Calculated minimum optical phonon frequency, volume per atom, density and maximum zone-centre phonon frequency without LO shift for crystals of two elements

Below are minimum optical phonon frequency, volume per atom, density and maximum zone-centre phonon frequency without LO shift of 9 crystals of two elements. All values were calculated with SevenNet-l3i5 using SevenNet 0.13.0.

| crystal | min. optical phonon at Γ (cm⁻¹) | volume per atom (Å³) | density (g/cm³) | max. phonon at Γ, no LO shift (cm⁻¹) |
|---|---|---|---|---|
| Na3Bi (P6_3/mmc) | 29 | 31.8 | 3.632 | 170.4 |
| NaSb (P4/mmm) | 88 | 26.4 | 4.546 | 142.3 |
| Ti3In (P6_3/mmc) | 73 | 18.2 | 5.906 | 219.2 |
| TiAl (P-3m1) | 79 | 16.7 | 3.722 | 346.6 |
| FePt (P4/mmm) | 128 | 14.1 | 14.809 | 213.3 |
| LiRh (WC type) | 131 | 13.6 | 6.718 | 335.3 |
| NbFe3 (Fm-3m) | 201 | 12.9 | 8.356 | 253.1 |
| Ga2O3 (P-3m1) | −40 | 11.2 | 5.577 | 543.5 |
| Si5C7 (Cm) | −130 | 10.9 | 2.854 | 1334.0 |

Where the density is higher, the minimum optical phonon frequency is usually higher too. Ti3In and NaSb go against this: Ti3In has the higher density (5.906 g/cm³ against 4.546 g/cm³), yet its minimum optical phonon frequency is lower, 73 cm⁻¹ against 88 cm⁻¹. Likewise, Ga2O3 has a higher density than TiAl, with 5.577 g/cm³ against 3.722 g/cm³, but a lower minimum optical phonon frequency, with −40 cm⁻¹ against 79 cm⁻¹. The minimum optical phonon frequency ranges from −130 cm⁻¹ for Si5C7 to 201 cm⁻¹ for NbFe3.

Where the phonon table shows a negative frequency, read it as imaginary. The structure in that form is not stable.